This table covers 6 crystals that contain bromine. The columns give effective hole mass and band gap, calculated with GLLB-SC using GPAW 26.7.0. Structure relaxation was done separately, with r2SCAN+D3(BJ). The mean atomic mass comes directly from the formula, not from the calculations.

```
crystal  structure  hole mass (mₑ)  mean atomic mass (u)  band gap (eV)
BiBr3         C2/m             2.6                   112          4.472
PBr2           P-1             1.6                    64          3.293
PBr3          P6_3             4.5                    68          4.777
BiSBr         Pnma             0.9                   107          3.384
TeBr2       rutile             1.2                    96          1.691
BiBr3       P6_322             1.8                   112          3.371
```

PBr3 has the largest band gap in the table, at 4.777 eV. TeBr2 has the smallest, at 1.691 eV. Where the band gap is larger, the effective hole mass is usually larger too. One exception involves BiSBr and PBr2. Of the two, BiSBr has the larger band gap, 3.384 eV to 3.293 eV. Its effective hole mass, at 0.9 mₑ, is smaller than the 1.6 mₑ of PBr2.